We calculated the change in volume per atom and distance to the site's neighbours for 14 point defects in crystals that contain tellurium with rev-vdW-DF2 in VASP, and the results are listed below.

```
crystal	crystal structure	defect	change in volume (%)	mean distance to neighbours (Å)
TiMoTe2Se2	P3m1	12.5% I	-0.44	2.7566
W2Te2SeS	P3m1	12.5% Sb	-0.78	2.7932
MoTeSe	P-6m2	8.33% Nb	0.23	2.6766
WTe2	P6_3/mmc	6.25% P	-2.11	2.4123
W4Te7Se	P3m1	Sb-doped, cell of 36 atoms	2.80	2.8892
GeBi2Te2Se2	R3m	S-doped, cell of 28 atoms	-0.64	3.0401
WMoTe4	P-6m2	In-doped, −1.5% biaxial strain in the (0001) plane, cell of 24 atoms	3.45	2.9278
TiMoTe4	P-6m2	Sb-doped, cell of 24 atoms	4.21	2.9650
Al2TeSe	P3m1	Sb-doped, cell of 32 atoms	-1.25	2.6536
MoTe2	P6_3/mmc	Ir-doped, cell of 24 atoms	0.64	2.7190
Ge4Te3S	Pm	25% In, +4.5% biaxial strain in the (010) plane	0.41	2.7256
Ge2Sb2Te5	P-3m1	Si-doped, cell of 36 atoms	-1.84	2.9779
WMoTe2Se2	P-6m2	Fe-doped, cell of 24 atoms	-0.24	2.5044
Sc2Ge2Te5	P-3m1	20% Sb	-1.70	2.9171
```

Knowing the change in volume per atom of a crystal here does not tell you much about its distance to the site's neighbours. The change in volume per atom runs from −2.11 % for WTe2 with 6.25% P up to 4.21 % for Sb-doped TiMoTe4. If you take only the 6 crystals that contain molybdenum, their change in volume per atom averages 1.31 %, compared with −0.64 % for the rest.